# A comparison of density, shear modulus, heat capacity at 300 K and band gap for crystals that contain strontium

This table gives calculated values of the density, shear modulus, heat capacity at 300 K and band gap for 17 crystals that contain strontium, with every calculation done in Quantum ESPRESSO 7.5 at the PBEsol level.

```
crystal,density (g/cm³),shear modulus (GPa),isobaric heat capacity at 300 K (J/(K·mol of atoms)),band gap (eV)
SrWO4 (I4_1/a),6.452,33,19.39,4.38
SrHgO2 (R-3m),6.685,15,21.52,2.45
SrCa3O4 (Pm-3m),3.903,73,22.07,3.25
SrCaO2 (P4/mmm),4.335,67,22.56,3.24
SrWS4 (I4_1/a),4.381,12,22.94,1.08
Sr3CaO4 (Pm-3m),4.737,63,23.01,3.22
SrCa2SbN (P4/mmm),4.228,48,23.42,0.16
SrZnPF (P4/nmm),4.784,38,23.44,0.81
BaSrBrN (P2/m),5.026,23,24.33,1.13
SrZn2As2 (P-3m1),5.620,34,24.35,0.32
Sr4TeS3 (Pm-3m),4.084,30,24.55,2.00
SrCa3 (Cu3Au type),1.996,7,25.76,0.00
SrPb3Te4 (Pm-3m),7.428,23,25.77,0.76
SrCa (P4/mmm),2.303,7,25.88,0.00
BaSr2Hg3 (P-3m1),8.028,16,26.02,0.00
BaSr (CsCl type),3.401,6,26.23,0.00
BaSr3 (Fm-3m),3.139,7,26.25,0.00
```

The heat capacity at 300 K and the band gap appear to be inversely linked, since a higher heat capacity at 300 K generally comes with a smaller band gap in this set. Not all crystals fit this pattern, as the case of Sr4TeS3 and SrCa2SbN shows: the heat capacity at 300 K of Sr4TeS3 is higher (24.55 J/(K·mol of atoms) against 23.42 J/(K·mol of atoms)), while its band gap is larger (2.00 eV against 0.16 eV). SrWS4 and Sr3CaO4 have nearly the same heat capacity at 300 K (22.94 J/(K·mol of atoms) and 23.01 J/(K·mol of atoms)), but their band gap differs clearly, being 1.08 eV for SrWS4 and 3.22 eV for Sr3CaO4. The band gaps from PBEsol are usually smaller than the measured band gaps.